We calculated the bulk modulus, maximum zone-centre phonon frequency without LO shift and density of 12 crystals of space group C2 that contain oxygen with SevenNet-l3i5, using SevenNet, and collect the values below.

| crystal | bulk modulus (GPa) | max. phonon at Γ, no LO shift (cm⁻¹) | density (g/cm³) |
|---|---|---|---|
| SiGeS2O2 | 30.4 | 992 | 2.8 |
| AlFeN2O8 | 57.7 | 1035 | 3.0 |
| K6TaNbO16 | 31.1 | 940 | 3.3 |
| Al3SbAs2O12 | 27.8 | 952 | 3.3 |
| ScGaSi2O7 | 157.0 | 1091 | 3.8 |
| V2MnNiO7 | 107.1 | 841 | 3.9 |
| K4IrRuO6 | 93.7 | 517 | 5.1 |
| Na4IrRuO6 | 92.8 | 515 | 5.7 |
| Sc2TaNbO8 | 141.2 | 784 | 6.0 |
| Y2TaNbO8 | 138.4 | 786 | 6.3 |
| La2TaNbO8 | 110.6 | 773 | 6.6 |
| Cu5Au3O4 | 89.1 | 621 | 9.3 |

No crystal in the table exceeds the maximum zone-centre phonon frequency without LO shift of ScGaSi2O7, and none falls below that of Na4IrRuO6. The density and the maximum zone-centre phonon frequency without LO shift tend to move in opposite directions. Where the density is higher, the maximum zone-centre phonon frequency without LO shift is mostly lower. An exception appears between Y2TaNbO8 (density 6.3 g/cm³, maximum zone-centre phonon frequency without LO shift 786 cm⁻¹) and K4IrRuO6 (density 5.1 g/cm³, maximum zone-centre phonon frequency without LO shift 517 cm⁻¹). The density is higher for Y2TaNbO8, but its maximum zone-centre phonon frequency without LO shift is higher. The maximum zone-centre phonon frequency without LO shift does not vary monotonically in the series Sc2TaNbO8 784 cm⁻¹, Y2TaNbO8 786 cm⁻¹, La2TaNbO8 773 cm⁻¹, in which only one element changes down a group.